# Poisson's ratio, longitudinal speed of sound and c-axis Drude plasma energy of crystals of two elements, calculated values

I computed the Poisson's ratio, longitudinal speed of sound and c-axis Drude plasma energy for 16 crystals of two elements with PBEsol, using the unnamed code, and collect the results in the following table.

| crystal | structure | Poisson's ratio | longitudinal speed of sound (km/s) | c-axis Drude plasma energy (eV) |
|---|---|---|---|---|
| Y2C | R-3m | 0.3100 | 4.6 | 1.78 |
| ScS | NiAs type | 0.2406 | 7.4 | 4.59 |
| Sc2Ge | P6_3/mmc | 0.3016 | 5.4 | 4.99 |
| Ti2N | rutile | 0.2576 | 8.8 | 5.06 |
| LuAu2 | I4/mmm | 0.3275 | 3.4 | 5.09 |
| In2Ir | I4/mcm | 0.3256 | 3.9 | 5.29 |
| CuIr | P4/mmm | 0.3583 | 4.7 | 6.26 |
| NbMo | P4/mmm | 0.3315 | 6.0 | 6.74 |
| WP | WC type | 0.2537 | 6.1 | 6.74 |
| Nb2Mo3 | I4/mmm | 0.3236 | 6.1 | 6.87 |
| AuSn | NiAs type | 0.3808 | 3.2 | 6.91 |
| Al3Ag | P4/mmm | 0.2999 | 5.6 | 7.90 |
| NbMo | P4/nmm | 0.3338 | 6.0 | 7.91 |
| AgAu | P4/mmm | 0.3901 | 3.6 | 8.38 |
| TaB2 | P6/mmm | 0.2267 | 7.0 | 9.45 |
| IrRu | P4/mmm | 0.2269 | 6.3 | 9.94 |

Among these crystals, the c-axis Drude plasma energy of IrRu is highest, at 9.94 eV, while that of Y2C is lowest, at 1.78 eV. I looked for a connection between the c-axis Drude plasma energy and the longitudinal speed of sound but see none that is clear.